**Computed band gaps of crystals that contain nitrogen**

We calculated the band gaps of 9 crystals that contain nitrogen. The method was LDA, and the program was CP2K 2026.2. The results are in the table. We did not relax the structures here. That had been done earlier with r2SCAN. The mean atomic mass in the table followed directly from each formula.

<table>
<tr><th>crystal</th><th>structure</th><th>band gap (eV)</th><th>mean atomic mass (u)</th></tr>
<tr><td>GaAlN2</td><td>Pca2_1</td><td>3.047</td><td>31</td></tr>
<tr><td>InSbAsN</td><td>P3m1</td><td>0.000</td><td>81</td></tr>
<tr><td>Al3B4N7</td><td>R3m</td><td>3.067</td><td>16</td></tr>
<tr><td>GaB4N5</td><td>R3m</td><td>2.363</td><td>18</td></tr>
<tr><td>Zr3CN2</td><td>P-6m2</td><td>0.000</td><td>52</td></tr>
<tr><td>GaIn5N6</td><td>P-6m2</td><td>0.000</td><td>61</td></tr>
<tr><td>Zr2Zn4SiGeN8</td><td>P1</td><td>2.309</td><td>41</td></tr>
<tr><td>In2AsN</td><td>R3m</td><td>0.000</td><td>80</td></tr>
<tr><td>LaTiNO2</td><td>Pmma</td><td>0.658</td><td>47</td></tr>
</table>

The mean band gap was 0.000 eV for the 3 crystals that contain indium. It was 1.907 eV for all other crystals. A higher mean atomic mass generally went with a smaller band gap. This was a tendency, not a strict rule. An exception appeared with GaAlN2. Its mean atomic mass of 31 u exceeded the 18 u of GaB4N5. Its band gap of 3.047 eV was nonetheless larger than that of GaB4N5, which was 2.363 eV. Measured band gaps are usually larger than those from LDA.